Calculated density of states near the Fermi level and change in volume per atom for point defects in crystals that contain hafnium

The table lists the density of states near the Fermi level and change in volume per atom of 7 point defects in crystals that contain hafnium, all calculated with PBEsol in the unnamed code.

```
crystal  crystal structure                      defect  DOS within 0.4 eV of the Fermi level (states/eV per atom)  change in volume (%)
Hf3TiN4               C2/m   O-doped, cell of 48 atoms                                                      0.360                  0.11
ZrHfV4               F-43m   W-doped, cell of 24 atoms                                                      1.644                 −1.54
HfN              rock salt  Rh-doped, cell of 32 atoms                                                      0.367                  0.12
ZrHfN2               P-6m2  Mo-doped, cell of 36 atoms                                                      0.272                 −1.05
Hf2TiN3             P2_1/m                    12.5% Zr                                                      0.357                  0.28
Zr4HfN4               I4/m  Bi-doped, cell of 36 atoms                                                      0.367                  1.62
HfCu2P2              P-3m1  Ta-doped, cell of 30 atoms                                                      0.222                 −0.86
```

In these data, the density of states near the Fermi level does not follow the change in volume per atom in any clear way. Among the 3 crystals that contain zirconium, the density of states near the Fermi level averages 0.761 states/eV per atom. Outside this group the average is 0.327 states/eV per atom.